### How crystals of space group P6_3/mcm compare in lattice parameter c, density and mean nearest-neighbour distance

What follows are the calculated lattice parameter c, density and mean nearest-neighbour distance of 18 crystals of space group P6_3/mcm. The method was PBEsol, and the program was the unnamed code. The mean atomic mass is not a computed result. It follows directly from each formula.

| crystal | c (Å) | mean atomic mass (u) | density (g/cm³) | mean nearest-neighbour distance (Å) |
|---|---|---|---|---|
| La5Sn3 | 6.8061 | 131 | 6.6 | 3.2683 |
| La5Pb3Br | 6.8519 | 155 | 8.3 | 3.2377 |
| La5Pb3Cl | 6.7828 | 150 | 8.2 | 3.1881 |
| La5Pb3C | 6.7928 | 148 | 8.3 | 3.0276 |
| Lu5Sn3 | 6.2745 | 154 | 10.1 | 3.0062 |
| Zr5Sn3 | 5.7302 | 102 | 7.6 | 2.8886 |
| Hf5GaSn3 | 5.7545 | 146 | 12.1 | 2.8178 |
| Hf5CuSn3 | 5.7509 | 146 | 12.2 | 2.7854 |
| Hf5Ge3 | 5.4898 | 139 | 12.4 | 2.7182 |
| Hf3Ti2Ga3 | 5.3883 | 105 | 9.9 | 2.7134 |
| Ta5Ge3 | 5.2780 | 140 | 14.2 | 2.6223 |
| Ti5Ga4 | 5.3344 | 58 | 6.2 | 2.6211 |
| Ta5Si3 | 5.2196 | 124 | 13.0 | 2.5892 |
| Ti5Ge3 | 5.1462 | 57 | 6.1 | 2.5673 |
| W5Ge3 | 5.1439 | 142 | 15.6 | 2.5494 |
| Mo5Ge3 | 5.0910 | 87 | 9.7 | 2.5360 |
| Ta5C3 | 5.0716 | 118 | 15.9 | 2.3077 |
| Zr3C2N | 5.3534 | 52 | 7.0 | 2.3007 |

The mean nearest-neighbour distance is largest for La5Sn3 (3.2683 Å) and smallest for Zr3C2N (2.3007 Å). Look down the table, and a pattern appears. A larger lattice parameter c generally goes with a larger mean nearest-neighbour distance.

The tendency does not hold for Zr3C2N and Ti5Ge3. Of the two, Zr3C2N has the larger lattice parameter c, at 5.3534 Å compared with 5.1462 Å. But its mean nearest-neighbour distance of 2.3007 Å is smaller than the 2.5673 Å of Ti5Ge3. The series Ta5C3 2.3077 Å, Ta5Si3 2.5892 Å, Ta5Ge3 2.6223 Å swaps one element for the next one down its group. Each swap raises the mean nearest-neighbour distance.